For 6 crystals that contain phosphorus I computed the effective hole mass and band gap with r2SCAN+D3(BJ) in the unnamed plane-wave code, and the results are collected in the table below. Before these calculations, all structures had been relaxed with r2SCAN. Unlike the other columns, the mean atomic mass is simply worked out from the formula.

```
crystal	hole mass (mₑ)	mean atomic mass (u)	band gap (eV)
AlIn3AsP3	0.21	67.41	1.388
Al6As3P2N	0.40	38.55	0.741
AlGa3P2N2	0.46	40.76	0.717
Al4Ga2As3P2N	0.28	45.67	0.357
Ga2In4As3P3	0.12	76.37	0.634
Ga3In4AsP6	0.18	66.37	1.206
```

Of all the entries, AlGa3P2N2 shows the largest effective hole mass (0.46 mₑ) and Ga2In4As3P3 the smallest (0.12 mₑ). On the whole, a larger effective hole mass goes along with a lower mean atomic mass in this set. The trend breaks for AlIn3AsP3 relative to Ga3In4AsP6, where a larger effective hole mass (0.21 mₑ rather than 0.18 mₑ) comes with a mean atomic mass that is higher, namely 67.41 u rather than 66.37 u. For the 3 crystals that contain indium, the mean effective hole mass is 0.17 mₑ. The rest of the table averages 0.38 mₑ.